Data brief: Young's modulus and lattice parameter b of crystals of space group P1

Calculated values of Young's modulus and lattice parameter b are given for 7 crystals of space group P1. The calculations used PBE in the unnamed code.

```
crystal	Young's modulus (GPa)	b (Å)
Ga4Te5S	35.5	7.343
AlGa5Sb2As4	87.2	7.223
In4AsPO10	103.1	6.523
Ca2Al7GaO14	116.3	7.892
YSc2Al2InN6	146.0	6.028
TiSi2GeN4O2	146.7	5.513
ScAlGa6O12	147.7	6.387
```

The Young's modulus of ScAlGa6O12 is the highest in the table, at 147.7 GPa, and that of Ga4Te5S the lowest, at 35.5 GPa. On the whole, the Young's modulus falls as the lattice parameter b rises. Ca2Al7GaO14 and AlGa5Sb2As4 run against this: Ca2Al7GaO14 has the larger lattice parameter b (7.892 Å against 7.223 Å), yet its Young's modulus is higher, 116.3 GPa against 87.2 GPa. Averaged over the 4 crystals that contain oxygen, the Young's modulus is 128.4 GPa. The remaining crystals average 89.6 GPa.